For 9 films that contain scandium, the ionisation energy, electron affinity, band gap and mean nearest-neighbour distance given below were calculated at the PBEsol level using VASP.

| crystal | crystal structure | film | ionisation energy (eV) | electron affinity (eV) | band gap (eV) | mean nearest-neighbour distance (Å) |
|---|---|---|---|---|---|---|
| Y2ScInN4(11-20) | R-3m | 5.0 Å | 3.370 | 3.07 | 0.3 | 2.168 |
| Sc3AlN4(010) | P2_1/m | 7.7 Å | 3.441 | 2.99 | 0.5 | 2.043 |
| Sc5Al3In2N10(11-20) | – | 8 Å, In at the surface | 3.684 | 3.44 | 0.2 | 2.084 |
| Sc3AlIn2N6(100) | C2/m | 14.3 Å | 4.021 | 3.62 | 0.4 | 2.148 |
| ScAlN2(010) | Pmmn | 6.5 Å | 4.027 | 2.89 | 1.1 | 2.076 |
| ScTaO4(001) | P2_1 | 5.1 Å | 4.601 | 1.42 | 3.2 | 1.963 |
| CaSc2ZrO6(010) | P2_1/c | 10.3 Å | 6.495 | 3.44 | 3.1 | 2.025 |
| ScGaHgO4(11-20) | R3m | 5.0 Å | 6.790 | 4.41 | 2.4 | 1.878 |
| Sc2O3(10-11) | R-3c | 6.6 Å | 7.780 | 3.34 | 4.4 | 2.027 |

- Among the crystals listed, Sc2O3(10-11) has the largest band gap (4.4 eV) and Sc5Al3In2N10(11-20) the smallest (0.2 eV).
- In general, the ionisation energy is higher where the band gap is larger, although the trend is not strict.
- The tendency does not hold for ScTaO4(001) compared with ScGaHgO4(11-20). Although the band gap of ScTaO4(001) is larger, 3.2 eV as opposed to 2.4 eV, its ionisation energy of 4.601 eV is lower than the 6.790 eV of ScGaHgO4(11-20).
- A mean band gap of 3.3 eV is found for the 4 entries that contain oxygen, as against 0.5 eV for the others.